### Calculated band gaps of crystals that contain oxygen

We calculated the band gaps for 9 crystals that contain oxygen with LDA (VWN) in FLEUR, and the results are listed below. The crystal structures themselves come from an earlier relaxation with PBEsol, a separate method. The mean atomic mass in the table is not a result of the calculations. It follows directly from the chemical formula.

\begin{tabular}{lrrr}
\hline
crystal & structure & mean atomic mass (u) & band gap (eV) \\
\hline
TiGeO4 & Cmmm & 30.75 & 1.16 \\
InCu3O2 & R-3m & 56.24 & 0.00 \\
TiGeO3 & cubic perovskite & 33.70 & 2.01 \\
ScAgO2 & I4\_1/amd & 46.21 & 0.25 \\
CdPbSb4O12 & P-31m & 55.48 & 1.76 \\
Ti3GeO8 & C2/m & 28.69 & 1.33 \\
SrSnO3 & cubic perovskite & 50.87 & 1.24 \\
ZrHf3O8 & Amm2 & 62.89 & 4.22 \\
BaZrO3 & cubic perovskite & 55.31 & 3.13 \\
\hline
\end{tabular}

For this set of crystals, there is no clear link between the mean atomic mass and the band gap. InCu3O2 and CdPbSb4O12 have nearly the same mean atomic mass (56.24 u and 55.48 u), but clearly different values of the band gap: 0.00 eV and 1.76 eV. The band gap runs from 0.00 eV for InCu3O2 up to 4.22 eV for ZrHf3O8.